## Films that contain palladium and their net spin moment per atom and density of states near the Fermi level

We calculated the net spin moment per atom and density of states near the Fermi level of 8 films that contain palladium with PBEsol, using VASP 6.6.1, and the results are listed below.

| crystal | crystal structure | film | net moment per atom (μB) | DOS within 0.2 eV of the Fermi level (states/eV per atom) |
|---|---|---|---|---|
| NiCuPd2(110) | – | 8 Å, Cu at the surface | 0.312 | 1.5 |
| Ni3Pd2(100) | – | 7 Å, Pd at the surface | 0.573 | 1.7 |
| CoNi2Pd2(110) | I4mm | 5.6 Å | 0.811 | 1.6 |
| CoNiPd(110) | I4mm | 9.2 Å | 0.971 | 1.2 |
| Co2Pd(110) | – | 7 Å, Pd at the surface | 1.308 | 1.1 |
| Co3Pd(100) | Imm2 | 7.7 Å | 1.456 | 1.1 |
| Co5Pd(110) | P4/mmm | 5.4 Å | 1.550 | 1.4 |
| Fe3Co5Pd2(110) | – | 10 Å, Pd at the surface | 1.730 | 0.9 |

The largest net spin moment per atom in the table belongs to Fe3Co5Pd2(110) (1.730 μB). The smallest net spin moment per atom belongs to NiCuPd2(110) (0.312 μB). On the whole, a larger net spin moment per atom goes with a lower density of states near the Fermi level in this table. Expect some exceptions. Not every pair follows this. For Co5Pd(110) the net spin moment per atom is 1.550 μB and the density of states near the Fermi level is 1.4 states/eV per atom. For Co2Pd(110) they are 1.308 μB and 1.1 states/eV per atom. So the larger net spin moment per atom here comes with the higher density of states near the Fermi level. The 4 crystals that contain nickel have a mean net spin moment per atom of 0.667 μB. For the others the mean is 1.511 μB.